## Band gap, electron affinity and ionisation energy of films that contain oxygen

This table gives 11 films that contain oxygen and their band gap, electron affinity and ionisation energy. All values come from revPBE calculations run in SIESTA. Structure relaxation was done earlier, with PBE.

```
crystal,crystal structure,film,band gap (eV),electron affinity (eV),ionisation energy (eV)
TiSiO4(110),I4_1md,4.4 Å,3.31,4.436,7.75
HfGeO4(001),I4_1/a,7.9 Å,3.46,3.813,7.27
LiTaO3(11-20),R3c,7.8 Å,3.10,3.627,6.73
SiGeN2O(100),P2_1,14.5 Å,2.97,3.644,6.61
Li2WGeO6(11-20),R-3,10.1 Å,2.11,4.259,6.37
LiAlO2(11-20),R-3m,5.7 Å,3.63,2.226,5.86
ScAlMgO4(11-20),R3m,6.5 Å,3.88,1.696,5.57
Ta2O5(010),Cmmm,6.6 Å,1.80,3.405,5.21
Mg2CdO3(010),Immm,6.7 Å,1.88,2.859,4.74
NaBiO2(001),C2/c,4.8 Å,2.37,2.082,4.45
NaNbO2(11-20),P6_3/mmc,7.4 Å,0.15,1.793,1.94
```

Crystals with a larger electron affinity mostly have a higher ionisation energy as well. Li2WGeO6(11-20) goes against this tendency when set beside LiTaO3(11-20). Its electron affinity is larger (4.259 eV against 3.627 eV). Its ionisation energy is lower (6.37 eV against 6.73 eV).

Ta2O5(010) is another exception. Its electron affinity of 3.405 eV is larger than that of LiAlO2(11-20) (2.226 eV), yet its ionisation energy of 5.21 eV is lower than the 5.86 eV of LiAlO2(11-20). The mean ionisation energy is 6.75 eV for the 3 crystals that contain germanium. It is 5.28 eV for the rest. Of the crystals in the table, TiSiO4(110) has the highest ionisation energy, at 7.75 eV. NaNbO2(11-20) has the lowest, at 1.94 eV.